# Films that contain oxygen: electron affinity, ionisation energy and minimum direct gap

HSE06 calculations in the unnamed plane-wave code give the electron affinity, ionisation energy and minimum direct gap of the 6 films that contain oxygen listed here. The crystal structures come from an earlier relaxation with r2SCAN.

| crystal | crystal structure | film | electron affinity (eV) | ionisation energy (eV) | minimum direct gap (eV) |
|---|---|---|---|---|---|
| LaYO3(11-20) | P-3m1 | 3.8 Å | 1.2 | 5.093 | 3.95 |
| Li2MgZrO4(100) | I-4m2 | 6.3 Å | 1.5 | 6.033 | 4.55 |
| LaAlO3(11-20) | R-3c | 10.7 Å | 2.0 | 7.160 | 5.20 |
| NaCoO2(11-20) | R-3m | 8.7 Å | 2.4 | 4.918 | 2.61 |
| ZrO2(101) | P4_2/nmc | 14.7 Å | 2.5 | 7.760 | 5.41 |
| ScInCu2O4(11-20) | P-3m1 | 4.9 Å | 3.2 | 4.882 | 1.70 |

Sorted by ionisation energy, the crystals stand in exactly the same order as sorted by minimum direct gap.